## Computed band gaps for crystals of space group Cm

The table lists the band gaps of 10 crystals of space group Cm, calculated with r2SCAN+D3(BJ) in VASP. Structural relaxation had been carried out separately, with PBE. The mean atomic mass comes from the formula, not from the calculations.

```
crystal,band gap (eV),mean atomic mass (u)
GaInS3,1.1,56.14
Al2Ga3InN6,2.1,38.50
Al5InAs2P4,1.4,43.62
BaMgBi2Sb2,0.0,137.19
Lu4Te3O3,1.3,113.07
Lu4S3O3,2.2,84.41
Lu4Se3O3,2.2,98.48
In3AsP2,0.5,80.22
K8Sb5P,0.0,68.04
AlIn2AsP2,1.1,65.58
```

The band gap does not follow the mean atomic mass in any clear way here. For the 3 crystals that contain oxygen, the band gap averages 1.9 eV. The remaining crystals average 0.9 eV.